## Table of bulk modulus, Poisson's ratio and volume per atom for crystals of 5 elements

Here are 11 crystals of 5 elements. The columns show bulk modulus, Poisson's ratio and volume per atom. These are calculated values. The method is MACE-MPA-0+D3(BJ), and the program is MACE.

| crystal | bulk modulus (GPa) | Poisson's ratio | volume per atom (Å³) |
|---|---|---|---|
| Zn2Cd2GeSnO8 (Pmm2) | 140.12 | 0.3449 | 12.5 |
| Cu2Bi2SeSO2 (P4mm) | 91.89 | 0.3347 | 16.4 |
| SrCaLi8B4O12 (P2/m) | 80.86 | 0.3186 | 10.3 |
| Al4Ga2Sb3AsP2 (P1) | 73.61 | 0.3048 | 24.4 |
| Al3Ga3Sb2As3P (P31m) | 75.33 | 0.3042 | 24.1 |
| LiInBi4Sb4Te14 (P2/m) | 38.77 | 0.2985 | 31.7 |
| Y2Bi3SbBr2O8 (I4mm) | 84.63 | 0.2966 | 16.9 |
| Bi2Sb6Te6SeS5 (Pm) | 35.68 | 0.2951 | 28.3 |
| Al4Ga2In2Te3Se5 (Pm) | 26.75 | 0.2683 | 28.0 |
| Ba2SrZrTi2O9 (P-3m1) | 167.47 | 0.2513 | 13.3 |
| Ti2SiGeN4O2 (P1) | 52.96 | 0.2447 | 14.7 |

Compare the bulk modulus with the volume per atom. Crystals with a higher bulk modulus mostly have a smaller volume per atom. This is a tendency, not a rule. Cu2Bi2SeSO2 and SrCaLi8B4O12 break this trend. Cu2Bi2SeSO2 has the higher bulk modulus of the two, 91.89 GPa against 80.86 GPa. Yet its volume per atom is larger: 16.4 Å³ against 10.3 Å³. A further exception follows. For Al3Ga3Sb2As3P, the bulk modulus is 75.33 GPa. For Ti2SiGeN4O2, it is 52.96 GPa. So Al3Ga3Sb2As3P has the higher bulk modulus. But the volume per atom of Al3Ga3Sb2As3P is larger, at 24.1 Å³ against 14.7 Å³ for Ti2SiGeN4O2. Consider the crystals that contain oxygen. There are 6 of them. On average their volume per atom is 14.0 Å³, against 27.3 Å³ for the others. The top value of the volume per atom belongs to LiInBi4Sb4Te14: 31.7 Å³. The bottom value belongs to SrCaLi8B4O12: 10.3 Å³.